**Computed minimum direct gaps of crystals of three elements**

Calculations with LDA (VWN) in FLEUR MaX-R8.1 supplied the minimum direct gaps shown here for 12 crystals of three elements. Geometries come from an earlier relaxation with rev-vdW-DF2. Unlike the other columns, the mean atomic mass comes directly from the formula, not from calculation.

```
crystal	structure	minimum direct gap (eV)	mean atomic mass (u)
GeSb2Te4	R-3m	0.226	118
Pb2Bi2Se5	P-3m1	0.290	136
La2GeI2	R-3m	0.311	121
Ge2TeSe	P2_1/m	0.332	88
Sn4SeS3	Pm	0.825	81
Ge8Se7S	Cm	0.841	73
Lu2Ge2Te5	P-3m1	0.859	126
Y2Ge2Te5	P-3m1	0.877	107
Zr2SeS3	P3m1	0.922	60
In2IBr	Amm2	1.118	109
WMoS4	P-6m2	1.511	68
GeSnO2	P4/nmm	1.915	56
```

Mean atomic mass and minimum direct gap tend to move in opposite directions here: where the mean atomic mass is higher, the minimum direct gap is usually smaller. In2IBr and Ge8Se7S run against this tendency: In2IBr has the higher mean atomic mass of the two (109 u against 73 u), yet its minimum direct gap is larger (1.118 eV against 0.841 eV).